Tantalum vacancies in crystals that contain carbon: maximum shift of a host atom and defect formation energy

In the table, 16 tantalum vacancies in crystals that contain carbon are given with their maximum shift of a host atom and defect formation energy, which were obtained from MACE-MPA-0 calculations in MACE 0.3.16.

```
crystal    crystal structure                                               defect  max. shift of a host atom (Å)  defect formation energy (eV)
TiTaAlC                P-3m1                         Ta vacancy, cell of 31 atoms                          0.070                         4.001
ZrTa4C5                 I4/m                         Ta vacancy, cell of 29 atoms                          0.113                         4.568
HfTa2C3                P-3m1                         Ta vacancy, cell of 23 atoms                          0.071                         5.266
Ta2NbC3                 Immm                         Ta vacancy, cell of 29 atoms                          0.085                         4.146
Ta2WMoC4                Amm2           Ta vacancy (site 1 of 2), cell of 23 atoms                          0.124                         4.268
Ti4TaC4                 I4/m                         Ta vacancy, cell of 35 atoms                          0.072                         4.273
TaNbC2                  R-3m                         Ta vacancy, cell of 27 atoms                          0.078                         4.271
Ta2Nb2C3                 R3m           Ta vacancy (3-fold site), cell of 27 atoms                          0.094                         4.202
ZrTa5C6                P-3m1           Ta vacancy (site 1 of 3), cell of 35 atoms                          0.070                         4.064
TaNb3C4                P-6m2                         Ta vacancy, cell of 31 atoms                          0.152                         4.528
ScTaInC                P-6m2                         Ta vacancy, cell of 31 atoms                          0.112                         3.612
TiTa3C4               P4/mmm           Ta vacancy (site 2 of 2), cell of 31 atoms                          0.054                         4.660
HfTaCN                    Cm           Ta vacancy (site 2 of 3), cell of 23 atoms                          0.129                         4.192
Ta3NbSiC3               Immm  Ta vacancy (next to 5 C and 1 Si), cell of 31 atoms                          2.509                         2.012
Ta4C3                    R3m           Ta vacancy (site 2 of 4), cell of 27 atoms                          0.103                         3.034
ZrTaC2                  R-3m                         Ta vacancy, cell of 27 atoms                          0.119                         6.163
```

The largest maximum shift of a host atom in the table is found for the Ta vacancy in Ta3NbSiC3 (2.509 Å), the smallest for the Ta vacancy in TiTa3C4 (0.054 Å). No clear relation between defect formation energy and maximum shift of a host atom is seen in this table.

In the defect energies, the defects are neutral and the atoms are exchanged with the pure elements.